Listed below are the band gaps of 10 crystals that contain caesium, as calculated with revPBE in GPAW. The crystal structures had previously been relaxed with PBEsol. The mean atomic mass listed in the table is obtained from the formula alone, not from the calculations.

| crystal | mean atomic mass (u) | band gap (eV) |
|---|---|---|
| Cs2CuSbBr6 (P4/mmm) | 93 | 0.00 |
| Cs2NaSbCl6 (P4/mmm) | 62 | 0.67 |
| CsRb3Se6 (Cm) | 86 | 0.79 |
| CsHfCu3Se4 (P-43m) | 91 | 0.95 |
| Cs2LiBiCl6 (P4/mmm) | 69 | 1.41 |
| CsAgO (I4/mmm) | 86 | 1.59 |
| Cs4TiSnCl12 (P4/mmm) | 62 | 2.41 |
| CsCdBr3 (P6_3/mmc) | 97 | 3.10 |
| Cs3VO4 (I-42m) | 64 | 3.46 |
| CsCl (CsCl type) | 84 | 5.51 |

Values of the band gap range from 0.00 eV for Cs2CuSbBr6 to 5.51 eV for CsCl. Within this set, the mean atomic mass cannot be inferred from the band gap, as no clear trend connects the two.